Elastic constant C12, Debye temperature and elastic constant C13 of crystals of space group P3m1

For 11 crystals of space group P3m1 we calculated the elastic constant C12, Debye temperature and elastic constant C13 with PET-MAD-S 1.6 in UPET, and the results are gathered in the table below.

```
crystal	C12 (GPa)	elastic Debye temperature (K)	C13 (GPa)
Ta2Nb5VN8	184	321	196.92
HfTiPC	74	451	124.86
TaV2CN2	126	759	111.95
CuAuPdSn2	89	169	63.78
MgZnPbS3	69	202	49.50
Al2GaSbP2	43	375	35.39
GaIn2AsP2	42	295	34.37
Zn3TeSeS	38	278	33.17
Mg2Hg2TeSe3	37	167	29.74
GaAgTeSe	40	155	29.10
Al3Ga3Sb5As	36	276	24.19
```

The highest elastic constant C13 in the table belongs to Ta2Nb5VN8 (196.92 GPa), and the lowest to Al3Ga3Sb5As (24.19 GPa). The elastic constant C13 and the elastic constant C12 broadly move together here, with a higher elastic constant C13 typically paired with a higher elastic constant C12. The tendency does not hold for HfTiPC and TaV2CN2. Although the elastic constant C13 of HfTiPC is higher (124.86 GPa against 111.95 GPa), its elastic constant C12 is lower than that of TaV2CN2 (74 GPa against 126 GPa). The 4 crystals that contain gallium have a mean elastic constant C13 of 30.76 GPa, while the others average 87.13 GPa.